The values in the following table are formation energy, mean nearest-neighbour distance and lattice parameter c for 12 crystals of space group P3 that contain nitrogen, all computed with PBEsol in Quantum ESPRESSO 7.5.

```
crystal      formation energy (eV/atom)  mean nearest-neighbour distance (Å)  c (Å)
Ta2WN3                            −1.02                                2.053   5.77
Ta2MoN3                           −1.07                                2.052   5.76
Ta4NbVN6                          −1.33                                2.062   5.70
Ta2VN3                            −1.33                                2.017   5.66
TaNbVN3                           −1.29                                2.014   5.66
Ta2RuN3                           −0.75                                2.052   5.79
Ta2NbN3                           −1.37                                2.075   5.78
Ta3WMo2N6                         −0.90                                2.049   5.74
Ta2Nb3VN6                         −1.31                                2.059   5.70
AlGa4InN6                         −0.66                                1.938   5.23
Sc2AlGa3PN5                       −1.05                                1.993   5.33
Ta3W2MoN6                         −0.87                                2.054   5.75
```

In most pairs of crystals, the one with the larger lattice parameter c also has the larger mean nearest-neighbour distance. For Ta2RuN3 and Ta4NbVN6 the order is different: Ta2RuN3 has the larger lattice parameter c (5.79 Å versus 5.70 Å), while its mean nearest-neighbour distance (2.052 Å) is smaller than that of Ta4NbVN6 (2.062 Å). Of all entries, Ta2NbN3 shows the largest mean nearest-neighbour distance (2.075 Å) and AlGa4InN6 the smallest (1.938 Å).